Computed values of minimum direct gaps for crystals that contain silver

The table lists the minimum direct gaps of 15 crystals that contain silver, as calculated with PBEsol+D3(BJ) in GPAW 26.7.0. The geometries used here come from a relaxation carried out beforehand with r2SCAN. The mean atomic mass is given by the formula of each crystal and does not come from the calculations.

```json
[
  {"crystal": "AgNO3", "structure": "R3m", "mean atomic mass (u)": 33.97, "minimum direct gap (eV)": 2.1},
  {"crystal": "Ag2HgI4", "structure": "P-42m", "mean atomic mass (u)": 131.99, "minimum direct gap (eV)": 1.1},
  {"crystal": "Ag5Cl4F", "structure": "I4/mmm", "mean atomic mass (u)": 70.01, "minimum direct gap (eV)": 1.1},
  {"crystal": "Mg2GaAgS4", "structure": "Pmn2_1", "mean atomic mass (u)": 44.31, "minimum direct gap (eV)": 2.2},
  {"crystal": "Ag6SbPSe6", "structure": "R3", "mean atomic mass (u)": 90.98, "minimum direct gap (eV)": 1.2},
  {"crystal": "AlAgO2", "structure": "R-3m", "mean atomic mass (u)": 41.71, "minimum direct gap (eV)": 2.8},
  {"crystal": "AlAgSe2", "structure": "P-4m2", "mean atomic mass (u)": 73.20, "minimum direct gap (eV)": 0.7},
  {"crystal": "Ag3AsSe3", "structure": "R3c", "mean atomic mass (u)": 90.78, "minimum direct gap (eV)": 1.2},
  {"crystal": "GaAgHg2S4", "structure": "Pmn2_1", "mean atomic mass (u)": 88.38, "minimum direct gap (eV)": 0.2},
  {"crystal": "AgGeBO4", "structure": "I-4", "mean atomic mass (u)": 36.47, "minimum direct gap (eV)": 2.2},
  {"crystal": "AlAgSe2", "structure": "I-42d", "mean atomic mass (u)": 73.20, "minimum direct gap (eV)": 1.1},
  {"crystal": "AlAgS2", "structure": "R-3m", "mean atomic mass (u)": 49.74, "minimum direct gap (eV)": 2.1},
  {"crystal": "Zn2GaAgSe4", "structure": "I-42m", "mean atomic mass (u)": 78.03, "minimum direct gap (eV)": 0.7},
  {"crystal": "Ag6SbPTe6", "structure": "R3m", "mean atomic mass (u)": 111.83, "minimum direct gap (eV)": 0.5},
  {"crystal": "Zn2GaAgS4", "structure": "Pmn2_1", "mean atomic mass (u)": 54.57, "minimum direct gap (eV)": 1.5}
]
```

The table shows a tendency for the mean atomic mass to be lower in crystals whose minimum direct gap is larger. An exception is found in Ag6SbPSe6 and AlAgSe2 (P-4m2): although the minimum direct gap of Ag6SbPSe6 is larger (1.2 eV against 0.7 eV), its mean atomic mass is higher than that of AlAgSe2 (P-4m2) (90.98 u against 73.20 u). The mean minimum direct gap is 2.4 eV for the 3 crystals that contain oxygen and 1.1 eV for the others.